Results for crystals of space group R3m that contain germanium: shear modulus, volume per atom, elastic constant C11 and elastic constant C13

Calculations with PBEsol in VASP have given us the shear modulus, volume per atom, elastic constant C11 and elastic constant C13 of 10 crystals of space group R3m that contain germanium, which are set out in the table below.

| crystal | shear modulus (GPa) | volume per atom (Å³) | C11 (GPa) | C13 (GPa) |
|---|---|---|---|---|
| ZrSi3GeSnN8 | 125.99 | 10.3 | 422.9 | 119.2 |
| GeSn2N4 | 109.45 | 12.1 | 355.3 | 91.7 |
| HfGeO3 | 48.85 | 13.8 | 253.5 | 86.1 |
| Ti2Pt2SiGe | 69.24 | 16.9 | 280.4 | 113.6 |
| Si7Ge | 60.69 | 20.4 | 179.3 | 41.9 |
| Si3Ge | 59.63 | 20.6 | 175.1 | 39.3 |
| GeSe | 34.08 | 21.9 | 118.6 | 30.6 |
| Ge4TeSe3 | 30.91 | 23.1 | 108.0 | 29.8 |
| Ge4Te3S | 28.82 | 25.2 | 92.4 | 33.0 |
| CsGeBr3 | 11.64 | 33.0 | 34.5 | 9.5 |

Among these crystals, CsGeBr3 has the largest volume per atom, at 33.0 Å³, while ZrSi3GeSnN8 has the smallest, at 10.3 Å³. As the elastic constant C11 becomes higher, the volume per atom generally becomes smaller, though a few crystals may depart from this pattern. The comparison between Ti2Pt2SiGe and HfGeO3 runs the other way. Although the elastic constant C11 of Ti2Pt2SiGe is higher, at 280.4 GPa against 253.5 GPa, its volume per atom is larger, at 16.9 Å³ against 13.8 Å³.